## Films that contain oxygen, mean nearest-neighbour distance and surface energy

This entry lists 12 films that contain oxygen together with their mean nearest-neighbour distance and surface energy, which I obtained from SevenNet-l3i5+D3(BJ) calculations in SevenNet.

| crystal | crystal structure | film | mean nearest-neighbour distance (Å) | surface energy (J/m²) |
|---|---|---|---|---|
| LaClO(100) | P4/nmm | 10.3 Å | 2.56 | 0.856 |
| BaScIO2(100) | Cmcm | 6.0 Å | 2.39 | 0.878 |
| YClO(100) | P4/nmm | 3.9 Å | 2.39 | 0.540 |
| RbTlO(100) | P4/nmm | 10.2 Å | 2.37 | 0.219 |
| Ba2HfO4(001) | I4/mmm | 20.4 Å | 2.27 | 0.704 |
| ScInCdO4(11-20) | R3m | 8.5 Å | 2.10 | 1.176 |
| ZrO2(100) | P4_2/nmc | 7.2 Å | 2.04 | 1.289 |
| Zn3CdO4(11-20) | P3m1 | 8.4 Å | 1.97 | 0.978 |
| MgTiO3(001) | C2/m | 6.4 Å | 1.91 | 0.877 |
| ScAlO3(11-20) | R3m | 9.6 Å | 1.88 | 1.661 |
| SiO2(0001) | P3_221 | 12.7 Å | 1.60 | 2.403 |
| ZnP2O6(001) | C2/c | 4.7 Å | 1.57 | 0.994 |

The mean nearest-neighbour distance ranges from 1.57 Å for ZnP2O6(001) to 2.56 Å for LaClO(100). Where the mean nearest-neighbour distance is larger, the surface energy tends to be lower, with some exceptions. An exception I find is LaClO(100), whose mean nearest-neighbour distance (2.56 Å) is larger than that of RbTlO(100) (2.37 Å) while its surface energy (0.856 J/m²) is higher than that of RbTlO(100) (0.219 J/m²). SiO2(0001) and ZnP2O6(001) are almost equal in mean nearest-neighbour distance, at 1.60 Å and 1.57 Å. Their surface energies, 2.403 J/m² and 0.994 J/m², are not.